Below are 16 crystals that contain oxygen with their reflectance at 589 nm, refractive index at 193 nm, extinction coefficient at 193 nm and onset of strong absorption. Each value was calculated in VASP with r2SCAN+rVV10 (shifted to the HSE06 gap).

| crystal | structure | reflectance at 589 nm (%) | refractive index at 193 nm | extinction coefficient at 193 nm | onset of absorption above 10 per μm (eV) |
|---|---|---|---|---|---|
| Ge2O3 | R-3 | 12 | 1.954 | 0.7 | 4.6 |
| ScFeO3 | P4mm | 13 | 2.706 | 0.9 | 4.5 |
| PdGeO3 | C2/m | 14 | 3.067 | 1.1 | 4.4 |
| Ge3SnO6 | R3 | 12 | 2.004 | 0.9 | 4.3 |
| GeSnO3 | R-3 | 12 | 1.874 | 0.8 | 4.0 |
| BiFeO3 | P4mm | 18 | 2.600 | 1.4 | 3.9 |
| GeSn3O6 | R3 | 13 | 1.831 | 0.8 | 3.9 |
| LaFeO3 | P4mm | 16 | 2.304 | 1.9 | 3.8 |
| SnPb5O8 | P-1 | 16 | 1.962 | 1.6 | 3.8 |
| Sn2O3 | R-3 | 14 | 1.775 | 0.8 | 3.7 |
| SiPb5O8 | P-1 | 18 | 2.040 | 1.5 | 3.6 |
| GePb5O8 | P-1 | 18 | 1.974 | 1.5 | 3.5 |
| Mg2ZnGe3O6 | Pm | 16 | 2.336 | 0.9 | 2.8 |
| Mg2ZnSn3O6 | Pm | 19 | 1.999 | 1.2 | 2.6 |
| In2Ge2O5 | P-3m1 | 25 | 2.084 | 1.9 | 2.3 |
| Sc2Ge2O5 | P-3m1 | 22 | 2.511 | 2.0 | 1.7 |

The highest onset of strong absorption belongs to Ge2O3 (4.6 eV). The lowest onset of strong absorption belongs to Sc2Ge2O5 (1.7 eV). Sorting by reflectance at 589 nm roughly reverses the order by onset of strong absorption. Crystals with a higher reflectance at 589 nm mostly have a lower onset of strong absorption. BiFeO3 is an exception. Its reflectance at 589 nm is higher than that of Sn2O3 (18 % against 14 %). Yet its onset of strong absorption is higher: 3.9 eV against 3.7 eV. ScFeO3 and GeSnO3 also break the trend. Reflectance at 589 nm: 13 % for ScFeO3, 12 % for GeSnO3. Onset of strong absorption: 4.5 eV for ScFeO3, 4.0 eV for GeSnO3. So ScFeO3 has the higher reflectance at 589 nm but the higher onset of strong absorption. Going down the group for one element, the onset of strong absorption changes direction along the way: SiPb5O8 3.6 eV, GePb5O8 3.5 eV, SnPb5O8 3.8 eV.